The lattice parameter a, density, transverse speed of sound and effective electron mass of 6 crystals of space group P-3m1 were determined by r2SCAN+rVV10 calculations in the unnamed code and are presented below.

```
crystal    a (Å)  density (g/cm³)  transverse speed of sound (km/s)  electron mass (mₑ)
AlInCu2O4  3.053            5.935                               3.0                 0.6
ScAlCu2O4  3.017            4.870                               3.5                 0.6
AlGaCu2O4  2.894            5.799                               3.6                 0.6
YIn2N3     3.369            7.579                               3.6                 0.2
YGa2N3     3.177            6.781                               3.7                 0.3
YSc2N3     3.271            4.939                               5.5                 0.2
```

A higher transverse speed of sound is, for the most part, accompanied by a smaller effective electron mass. This tendency is not without exceptions. Although YGa2N3 has the higher transverse speed of sound (3.7 km/s against 3.6 km/s for YIn2N3), its effective electron mass of 0.3 mₑ is larger than that of YIn2N3, 0.2 mₑ. Crystals that contain oxygen, 3 in number, show a mean transverse speed of sound of 3.4 km/s, whereas the others show a mean of 4.3 km/s. Of all entries, YSc2N3 shows the highest transverse speed of sound, 5.5 km/s, whereas the transverse speed of sound of AlInCu2O4, 3.0 km/s, is the lowest.